## Table of net spin moments per atom for crystals of space group C2/m

We calculate the net spin moments per atom of 13 crystals of space group C2/m. We use WC and run the calculations in FLEUR. The table below shows the results. PBEsol provides the relaxed structures. The calculations here start from them. The mean atomic mass is not a calculated result. It follows from the formula alone.

| crystal | mean atomic mass (u) | net moment per atom (μB) |
|---|---|---|
| Ni8Pd3Pt | 82.0 | 0.545 |
| MnFe2 | 55.5 | 0.000 |
| CrPdO2 | 47.6 | 0.000 |
| Ni7Pt | 75.7 | 0.594 |
| FePd3 | 93.8 | 1.006 |
| Au4Mo | 176.8 | 0.000 |
| MnCuO2 | 37.6 | 0.994 |
| FePt3 | 160.3 | 0.938 |
| Al6WMo | 55.2 | 0.013 |
| FeCo3 | 58.2 | 1.799 |
| NbV3O8 | 31.1 | 0.333 |
| Fe5Ni2 | 56.7 | 1.786 |
| FeNi3 | 58.0 | 1.109 |

We find no clear link between the net spin moment per atom and the mean atomic mass in these crystals. The series FeNi3 1.109 μB, FePd3 1.006 μB, FePt3 0.938 μB changes one element down a group. The net spin moment per atom shrinks at every step.